Below are calculated values of the density, shear modulus, transverse speed of sound and volume per atom for 13 crystals of space group I-4, obtained with PET-MAD-S 1.6 in UPET 0.3.1.

| crystal | density (g/cm³) | shear modulus (GPa) | transverse speed of sound (km/s) | volume per atom (Å³) |
|---|---|---|---|---|
| Si4PbC5 | 5.406 | 147.5 | 5.224 | 11.66 |
| MgCu2SnTe4 | 5.399 | 16.8 | 1.766 | 30.01 |
| CdCu2SiSe4 | 5.378 | 23.5 | 2.096 | 22.52 |
| BeCdGe2As4 | 5.221 | 37.0 | 2.662 | 22.52 |
| MgAg2GeSe4 | 5.056 | 13.2 | 1.617 | 25.80 |
| AlGaCuSe4 | 4.781 | 18.8 | 1.983 | 23.62 |
| InCuSn2P4 | 4.778 | 32.9 | 2.623 | 23.44 |
| MgZnSnSe4 | 4.566 | 17.6 | 1.966 | 27.24 |
| ScAl2InN4 | 4.466 | 80.0 | 4.234 | 12.54 |
| Al4GaSb5 | 4.437 | 26.4 | 2.437 | 29.43 |
| GaPO4 | 3.077 | 20.3 | 2.570 | 14.81 |
| BPO4 | 2.770 | 63.0 | 4.768 | 10.57 |
| AlPO4 | 2.181 | 24.6 | 3.357 | 15.47 |

Of all the crystals listed, Si4PbC5 has the highest shear modulus (147.5 GPa) and MgAg2GeSe4 the lowest (13.2 GPa). There is a general tendency for the shear modulus to be higher where the transverse speed of sound is higher. A counterexample is AlPO4, whose transverse speed of sound (3.357 km/s) is higher than that of InCuSn2P4 (2.623 km/s) but whose shear modulus (24.6 GPa) is lower than the value for InCuSn2P4 (32.9 GPa). The shear modulus drops steadily along BPO4 63.0 GPa, AlPO4 24.6 GPa, GaPO4 20.3 GPa, as one element is replaced by the next heavier member of its group.